Table: formation energy and density of crystals of two elements

Entries: 14 crystals of two elements. Columns: formation energy and density, as calculated with PBE in VASP. Densities here are likely slightly low, since PBE usually overestimates volumes a little.

<table>
<tr><th>crystal</th><th>formation energy (eV/atom)</th><th>density (g/cm³)</th></tr>
<tr><td>Ta2S5 (P2/m)</td><td>-0.619</td><td>5.001</td></tr>
<tr><td>SnTe (rock salt)</td><td>-0.288</td><td>6.205</td></tr>
<tr><td>AlAu (CsCl type)</td><td>-0.261</td><td>11.169</td></tr>
<tr><td>Mn2Si5 (P4/mmm)</td><td>-0.200</td><td>4.370</td></tr>
<tr><td>Ta4C5 (I4/m)</td><td>-0.185</td><td>11.919</td></tr>
<tr><td>LiCu2 (CdI2 type)</td><td>-0.020</td><td>5.958</td></tr>
<tr><td>Zr3Hf (Imm2)</td><td>0.000</td><td>8.104</td></tr>
<tr><td>LuMn2 (cubic Laves)</td><td>0.017</td><td>10.505</td></tr>
<tr><td>Ga2In3 (I4/mmm)</td><td>0.019</td><td>6.661</td></tr>
<tr><td>Ga3Ge (C2/m)</td><td>0.078</td><td>6.054</td></tr>
<tr><td>Al2Si (I4/mmm)</td><td>0.138</td><td>2.885</td></tr>
<tr><td>CoAu3 (Cu3Au type)</td><td>0.218</td><td>16.212</td></tr>
<tr><td>MgSi3 (P-6m2)</td><td>0.381</td><td>2.723</td></tr>
<tr><td>SiPb (zinc blende)</td><td>0.447</td><td>6.293</td></tr>
</table>

No clear link between the density and the formation energy is visible here.